Calculated defect formation energy and density of states near the Fermi level for point defects in crystals that contain gallium

Here we have 8 point defects in crystals that contain gallium, and the table gives their defect formation energy and density of states near the Fermi level as we calculate them with PBE in Quantum ESPRESSO.

| crystal | crystal structure | defect | defect formation energy (eV) | DOS within 0.4 eV of the Fermi level (states/eV per atom) |
|---|---|---|---|---|
| Ti4AlGaC2 | P-6m2 | N interstitial, cell of 33 atoms | −0.99 | 0.4 |
| Ti6GaBSb | P-6 | H interstitial, cell of 28 atoms | −0.69 | 0.7 |
| Ti2GaAs3 | P-6m2 | Ga vacancy, cell of 23 atoms | 0.24 | 0.5 |
| AlGaAsN | P3m1 | Ga-on-Al antisite (site 1 of 3), cell of 36 atoms | 0.54 | 0.2 |
| GaIn3Pt2 | P-4m2 | Ga interstitial, cell of 25 atoms | 1.09 | 0.4 |
| GaInAsN | R3m | As-on-Ga antisite, cell of 28 atoms | 1.80 | 0.2 |
| Ga4SbAs2P | P3m1 | As-on-Ga antisite (next to 3 As and 1 P), cell of 32 atoms | 1.84 | 0.1 |
| Ga4In2As3N3 | P3m1 | As-on-In antisite (3-fold site), cell of 36 atoms | 2.11 | 0.2 |

The defect formation energy runs from −0.99 eV for the N interstitial in Ti4AlGaC2 up to 2.11 eV for the As-on-In antisite in Ga4In2As3N3. If we compare any two crystals, the one with the higher density of states near the Fermi level most often has the lower defect formation energy. Take the Ga vacancy in Ti2GaAs3 and the N interstitial in Ti4AlGaC2. The density of states near the Fermi level of the Ga vacancy in Ti2GaAs3 is higher, 0.5 states/eV per atom against 0.4 states/eV per atom, but its defect formation energy, 0.24 eV, is higher than that of the N interstitial in Ti4AlGaC2, −0.99 eV.